## Computed defect formation energy and gap between filled and empty levels across point defects in crystals that contain carbon

Using CP2K with PBE, the defect formation energy and gap between filled and empty levels were calculated for 9 point defects in crystals that contain carbon, and the table below gives the values.

| crystal | crystal structure | defect | defect formation energy (eV) | gap between filled and empty levels (eV) |
|---|---|---|---|---|
| Ti2Si3C5 | R3m | Ti vacancy (site 1 of 2), cell of 39 atoms | 7.046 | 0.3 |
| SiC | R3m | Si vacancy (site 5 of 5), cell of 39 atoms | 6.251 | 0.4 |
| Si2SnC3 | Cm | C-on-Si antisite (site 3 of 4), cell of 24 atoms | 4.975 | 0.5 |
| Si6GeC5 | P31m | C-on-Si antisite (site 1 of 3), cell of 36 atoms | 3.818 | 0.9 |
| TiSiC2 | P3m1 | C interstitial, cell of 37 atoms | 2.051 | 0.3 |
| Si5Ge3C2 | C2 | Si vacancy (site 2 of 3), cell of 29 atoms | 1.976 | 0.0 |
| CaSc2CO2 | I4/mmm | C vacancy, cell of 29 atoms | 1.472 | 0.1 |
| Si3Ge3SnC | R3m | Ge vacancy, cell of 31 atoms | 0.788 | 0.0 |
| Si3GeC2 | C2 | C-on-Ge antisite, cell of 36 atoms | -1.601 | 0.0 |

On the whole, a larger gap between filled and empty levels goes with a higher defect formation energy in this table. Compared with the Ti vacancy in Ti2Si3C5, the C-on-Si antisite in Si6GeC5 has the larger gap between filled and empty levels (0.9 eV against 0.3 eV). Even so, its defect formation energy is lower: 3.818 eV against 7.046 eV. Averaged over the 4 crystals that contain germanium, the defect formation energy is 1.245 eV. For the remaining crystals the mean is 4.359 eV. At one end of the range lies the Ti vacancy in Ti2Si3C5, with a defect formation energy of 7.046 eV. At the other lies the C-on-Ge antisite in Si3GeC2, with -1.601 eV. Here the defects carry no charge, and their energies are taken with the pure elements as the source and sink of atoms.